# Films with (11-20) faces: band gap and electron affinity

This table gives calculated band gap and electron affinity for 10 films with (11-20) faces. All values come from LAK calculations that we run in VASP. We first relax all structures with PBE and then carry out the calculations on them.

<table>
<tr><th>crystal</th><th>crystal structure</th><th>film</th><th>band gap (eV)</th><th>electron affinity (eV)</th></tr>
<tr><td>In2PN(11-20)</td><td>P3m1</td><td>5.8 Å</td><td>0.82</td><td>4.6</td></tr>
<tr><td>Al2GaSb3(11-20)</td><td>P3m1</td><td>8.8 Å</td><td>1.08</td><td>3.9</td></tr>
<tr><td>B2SbAs(11-20)</td><td>P3m1</td><td>3.6 Å</td><td>1.22</td><td>4.2</td></tr>
<tr><td>BP(11-20)</td><td>wurtzite</td><td>11.2 Å</td><td>1.25</td><td>4.5</td></tr>
<tr><td>Al2BiAs(11-20)</td><td>P3m1</td><td>8.6 Å</td><td>1.31</td><td>3.5</td></tr>
<tr><td>B2PN(11-20)</td><td>R3m</td><td>5.8 Å</td><td>1.57</td><td>4.1</td></tr>
<tr><td>Mg2AsI(11-20)</td><td>R3m</td><td>8.8 Å</td><td>1.88</td><td>3.4</td></tr>
<tr><td>Al4InAs2P3(11-20)</td><td>R3m</td><td>4.0 Å</td><td>2.56</td><td>3.5</td></tr>
<tr><td>AlInP2(11-20)</td><td>R3m</td><td>4.1 Å</td><td>2.56</td><td>3.5</td></tr>
<tr><td>AlN(11-20)</td><td>wurtzite</td><td>11.0 Å</td><td>3.51</td><td>2.6</td></tr>
</table>

At 4.6 eV, the electron affinity of In2PN(11-20) is the largest electron affinity in the table. The smallest electron affinity belongs to AlN(11-20), with 2.6 eV. As a rule, the table shows a smaller band gap for crystals whose electron affinity is larger. Compared with Al2GaSb3(11-20), BP(11-20) goes against the trend. It has a larger electron affinity, 4.5 eV instead of 3.9 eV, and still its band gap of 1.25 eV is larger than the 1.08 eV of Al2GaSb3(11-20). The 5 crystals that contain aluminium have a mean electron affinity of 3.4 eV, while the others average 4.2 eV.